For 7 crystals of space group R3m that contain tellurium, we calculated the volume per atom, lattice parameter c and density with PBEsol+D3 in GPAW, and the results are collected below.

```
crystal    volume per atom (Å³)   c (Å)  density (g/cm³)
BiSbTe2Se                 29.59  28.662              7.5
BiSbTeSe2                 27.80  28.022              7.4
BiAsTeSe2                 25.64  27.510              7.4
InBiTeSe2                 26.98  27.406              7.5
GaInTe2                   30.95  24.846              5.9
GaTlTeSe                  28.68  24.095              7.0
Ga2TeSe                   26.45  24.021              5.4
```

Of all the entries, GaInTe2 comes out with the largest volume per atom (30.95 Å³) and BiAsTeSe2 with the smallest volume per atom (25.64 Å³). We see no consistent pattern between the lattice parameter c and the volume per atom among these entries. Calculations of this kind do not show whether all of these crystals can be made, and some of them exist only on paper.